Calculated distance to the site's neighbours, change in volume per atom and maximum gap near the Fermi level of point defects in crystals that contain aluminium

Using GPAW with PBE, the distance to the site's neighbours, change in volume per atom and maximum gap near the Fermi level were calculated for 10 point defects in crystals that contain aluminium, and the results are gathered in the table.

```
crystal     crystal structure                      defect  mean distance to neighbours (Å)  change in volume (%)  max. gap near the Fermi level (eV)
AlGaSbAs                  R3m  Pb-doped, cell of 28 atoms                             2.88                   3.0                               0.367
Zn2AlCuSe4              I-42m  Pb-doped, cell of 32 atoms                             2.79                   3.1                               0.242
GaAlAs2                   R3m  Sn-doped, cell of 28 atoms                             2.62                   2.1                               0.333
Al3As2P                  Imm2  Sn-doped, cell of 30 atoms                             2.61                   1.4                               1.456
Al4SbAs2P                P3m1  Sn-doped, cell of 32 atoms                             2.61                   2.3                               0.494
AlInP2                    R3m  Ge-doped, cell of 28 atoms                             2.43                  -1.1                               1.159
AlGaS3                   C2/m                    16.7% Ge                             2.39                   0.8                               0.892
AlCuGe2P4                 I-4  Zn-doped, cell of 32 atoms                             2.37                  -0.2                               0.751
Al3InO6                    R3  Cd-doped, cell of 40 atoms                             2.26                   0.3                               3.336
Al2AsP                     Pm                     8.33% C                             2.02                  -2.2                               1.250
```

Of all entries, Pb-doped Zn2AlCuSe4 shows the largest change in volume per atom, 3.1 %, and Al2AsP with 8.33% C the smallest, -2.2 %. There is a general trend for the distance to the site's neighbours to be larger where the change in volume per atom is larger. Not every crystal follows this pattern. Compare Cd-doped Al3InO6 and Ge-doped AlInP2, whose change in volume per atom values are 0.3 % and -1.1 %, respectively. Although the change in volume per atom of Cd-doped Al3InO6 is larger, its distance to the site's neighbours (2.26 Å) is smaller than that of Ge-doped AlInP2 (2.43 Å). The 5 crystals that contain phosphorus have a mean change in volume per atom of 0.0 %, compared with 1.9 % for the rest.